Calculated mean nearest-neighbour distance, elastic constant C44 and longitudinal speed of sound of crystals of three elements

The following table covers 15 crystals of three elements. Their mean nearest-neighbour distance, elastic constant C44 and longitudinal speed of sound are not measured values but results of PET-OMat-S calculations that I carried out with UPET.

\begin{tabular}{lrrr}
\hline
crystal & mean nearest-neighbour distance (Å) & C44 (GPa) & longitudinal speed of sound (km/s) \\
\hline
VGa3O7 (R3m) & 1.826 & 53 & 6.57 \\
AlMo2N3 (R32) & 2.089 & 113 & 7.75 \\
V6CoRh (Pm-3) & 2.400 & 76 & 6.65 \\
Ga2AsP (P-4m2) & 2.430 & 54 & 5.17 \\
Al2NiRh (P3m1) & 2.458 & 59 & 5.92 \\
Li3SbSe3 (R-3) & 2.612 & 21 & 3.49 \\
Sc3HfCu8 (R3m) & 2.639 & 39 & 4.65 \\
TiRu2Mo (P4/mmm) & 2.646 & 121 & 6.22 \\
ZnCr2Te4 (spinel) & 2.702 & 23 & 3.65 \\
Li6VBr8 (Fm-3m) & 2.706 & 16 & 3.35 \\
Ge2SnPb (P-4m2) & 2.727 & 30 & 3.39 \\
Ta3WMo3 (R3m) & 2.748 & 95 & 4.90 \\
PtWMo2 (P4/mmm) & 2.793 & 157 & 5.04 \\
LiScTe2 (R-3m) & 2.958 & 18 & 3.63 \\
RbGeBr3 (cubic perovskite) & 3.021 & 7 & 3.15 \\
\hline
\end{tabular}

As a tendency, the elastic constant C44 and the longitudinal speed of sound rise together: the crystals whose elastic constant C44 is higher are mostly those whose longitudinal speed of sound is higher. Compared with VGa3O7, Ta3WMo3 has a higher elastic constant C44, 95 GPa against 53 GPa. Its longitudinal speed of sound, however, is lower: 4.90 km/s for Ta3WMo3 and 6.57 km/s for VGa3O7. The elastic constant C44 ranges from 7 GPa for RbGeBr3 to 157 GPa for PtWMo2. Crystals that contain molybdenum, of which there are 4, average 122 GPa in elastic constant C44, while the others average 36 GPa.